The formation energy, band gap and volume per atom of 10 crystals that contain gallium were obtained from PBE+D3 calculations run in SIESTA, and the results are tabulated here. The mean atomic mass was taken from the formula and was not calculated.

```
crystal	formation energy (eV/atom)	band gap (eV)	mean atomic mass (u)	volume per atom (Å³)
GaInSb2 (Ima2)	-0.1340	0.00	107.02	32.92
AlGaInSb3 (Cm)	-0.1354	0.00	96.13	31.82
Ga3InSb4 (Pmm2)	-0.1502	0.00	101.38	31.20
AlGa5Sb6 (Cm)	-0.1545	0.00	92.18	29.87
Al3GaSb4 (P-43m)	-0.1758	0.53	79.71	29.84
AlGa3Sb4 (P-43m)	-0.1711	0.22	90.40	29.78
Ga5InSb3As3 (Cm)	-0.2131	0.00	87.79	27.66
GaSe (P-6m2)	-0.6281	0.68	74.35	25.47
AlGa5As6 (Cm)	-0.3812	0.45	68.76	23.70
Ga5As3P2 (R3m)	-0.3898	0.74	63.53	22.49
```

In most cases, a higher mean atomic mass went with a smaller band gap. The tendency did not hold for Al3GaSb4 and AlGa5As6. Al3GaSb4 had a mean atomic mass of 79.71 u and a band gap of 0.53 eV, while AlGa5As6 had 68.76 u and 0.45 eV, so the higher mean atomic mass came with the larger band gap.